**Calculated static permittivity, bulk modulus, electronic permittivity and formation energy of crystals of space group C2/m that contain oxygen**

For 15 crystals of space group C2/m that contain oxygen, the static permittivity, bulk modulus, electronic permittivity and formation energy were calculated with PBEsol, using VASP, and are given below.

```
crystal       static relative permittivity  bulk modulus (GPa)  electronic relative permittivity  formation energy (eV/atom)
ZrSi2GeO8                            30.70              253.33                              4.31                       −2.59
Al2GaCu3O6                            9.80              176.93                              5.73                       −1.90
Zn2AlGa2InO8                         11.08              175.79                              4.15                       −1.99
AlGa2Cu3O6                           10.12              172.00                              5.83                       −1.65
Sc2Si2O7                             10.37              167.34                              3.60                       −3.27
Mg3ZnO4                              12.71              166.87                              3.59                       −2.47
ScAlO3                               11.94              163.42                              3.81                       −3.36
In2Si2O7                              9.39              161.59                              3.47                       −2.35
Sc2O3                                20.07              155.54                              4.69                       −3.61
ScGaCu2O4                            12.71              153.60                              6.10                       −1.89
NaLiAl2O4                            12.71              143.85                              3.04                       −2.71
NaLi2Rh3O6                           22.71              129.01                              7.15                       −1.27
Na2LiRh3O6                           18.67              128.65                              6.94                       −1.23
Y2InCu3O6                            10.64              127.88                              5.19                       −2.01
LaY2Cu3O6                            11.72              121.17                              5.01                       −2.41
```

The highest electronic permittivity in the table, 7.15, was found for NaLi2Rh3O6. The lowest, 3.04, was found for NaLiAl2O4. Crystals with a higher formation energy mostly had a higher electronic permittivity as well. In2Si2O7 and Sc2O3 went against this. With a formation energy of −2.35 eV/atom, In2Si2O7 exceeded Sc2O3, at −3.61 eV/atom, yet the electronic permittivity of In2Si2O7 was 3.47 and thus lower than the 4.69 of Sc2O3.